This table holds static permittivity, band gap and refractive index for 12 crystals with the rock-salt structure, each obtained from LDA calculations run in Quantum ESPRESSO.

```
crystal  static relative permittivity  band gap (eV)  long-wavelength refractive index
BeO                            197.97           8.61                             1.909
BaO                             62.46           1.76                             2.077
GaN                             50.30           0.56                             2.812
MgSe                            16.91           1.70                             2.596
MgS                             14.34           2.65                             2.366
BaSe                            13.77           1.70                             2.378
LiI                             13.12           4.28                             2.119
CaTe                            12.40           1.15                             2.679
AgCl                            11.46           0.63                             2.422
SrS                             11.24           2.14                             2.235
SrSe                            11.23           1.90                             2.356
RbF                              6.13           5.67                             1.494
```

Where the refractive index is higher, the band gap is usually smaller. Compare MgS with BaO: refractive index 2.366 and 2.077, band gap 2.65 eV and 1.76 eV. Here the higher refractive index comes with the larger band gap. The band gap ranges from 0.56 eV for GaN to 8.61 eV for BeO.